**Distance to the site's neighbours, density of states near the Fermi level and change in volume per atom of tungsten-doped crystals**

For 13 tungsten-doped crystals, the distance to the site's neighbours, density of states near the Fermi level and change in volume per atom given below were calculated with r2SCAN using VASP 6.6.1.

\begin{tabular}{lrrrrr}
\hline
crystal & crystal structure & defect & mean distance to neighbours (Å) & DOS within 0.4 eV of the Fermi level (states/eV per atom) & change in volume (\%) \\
\hline
HfB2 & P6/mmm & W-doped, cell of 24 atoms & 2.479 & 0.15 & -1.75 \\
HfH2 & I4/mmm & W-doped, cell of 48 atoms & 1.939 & 0.24 & -1.09 \\
ZrAl3 & I4/mmm & W-doped, cell of 32 atoms & 2.842 & 0.28 & -2.01 \\
Zr2Hf3N5 & R-3m & W-doped, cell of 30 atoms & 2.282 & 0.29 & -1.05 \\
TaNbC & P3m1 & W-doped, cell of 27 atoms & 2.156 & 0.32 & -0.75 \\
Ti5C2N3 & C2/m & W-doped, cell of 30 atoms & 2.159 & 0.32 & 0.15 \\
Nb2InC & P6\_3/mmc & W-doped, cell of 32 atoms & 2.137 & 0.43 & -0.65 \\
TiH2 & fluorite & W-doped, cell of 48 atoms & 1.876 & 0.44 & -0.16 \\
IrO2 & P4\_2/mnm & W-doped, cell of 24 atoms & 1.944 & 0.44 & 1.16 \\
Nb3Ir & Pm-3n & W-doped, cell of 32 atoms & 2.974 & 0.68 & -0.41 \\
TiH & rock salt & W-doped, cell of 32 atoms & 2.004 & 0.71 & -0.19 \\
Fe & bcc & W-doped, cell of 32 atoms & 2.517 & 0.74 & 0.04 \\
ZrCo2 & cubic Laves & W-doped, cell of 24 atoms & 2.437 & 1.16 & 2.76 \\
\hline
\end{tabular}

In most cases the change in volume per atom is larger where the density of states near the Fermi level is higher. W-doped Nb3Ir departs from this: its density of states near the Fermi level is higher than that of W-doped Ti5C2N3 (0.68 states/eV per atom against 0.32 states/eV per atom), yet its change in volume per atom is smaller (-0.41 % against 0.15 %). W-doped HfB2 has the lowest density of states near the Fermi level (0.15 states/eV per atom), and W-doped ZrCo2 the highest (1.16 states/eV per atom). Averaged over the 3 crystals that contain hafnium, the density of states near the Fermi level is 0.23 states/eV per atom, compared with 0.55 states/eV per atom for the rest.